For each of 8 films that contain oxygen, electron affinity, minimum direct gap and ionisation energy are given. These were obtained with PBEsol, run in CP2K. A separate PBE relaxation preceded these calculations.

| crystal | crystal structure | film | electron affinity (eV) | minimum direct gap (eV) | ionisation energy (eV) |
|---|---|---|---|---|---|
| SiO2(010) | Cc | 4.4 Å | 2.5 | 5.985 | 8.51 |
| ZrHfO4(100) | P2_1 | 10.2 Å | 3.9 | 3.487 | 7.34 |
| SrMoO4(001) | I4_1/a | 12.2 Å | 3.5 | 3.639 | 7.18 |
| SiGeO4(010) | Cc | 8.9 Å | 5.7 | 1.260 | 6.91 |
| MgTi2O5(001) | Cmcm | 15.2 Å | 4.1 | 2.528 | 6.27 |
| RbBiO2(001) | C2/c | 10.1 Å | 2.3 | 2.052 | 4.36 |
| La2LuYO6(11-20) | P3m1 | 7.6 Å | 1.3 | 2.858 | 4.16 |
| Rb2O(10-11) | R-3m | 14.6 Å | 1.4 | 0.388 | 1.74 |

- A tendency is seen: as the ionisation energy rises, the minimum direct gap mostly rises with it.
- Against this trend, the minimum direct gap of SiGeO4(010) (1.260 eV) is smaller than that of La2LuYO6(11-20) (2.858 eV), even though the ionisation energy of SiGeO4(010) (6.91 eV) is higher than that of La2LuYO6(11-20) (4.16 eV).
- Of all entries, SiO2(010) has the largest minimum direct gap (5.985 eV) and Rb2O(10-11) the smallest (0.388 eV).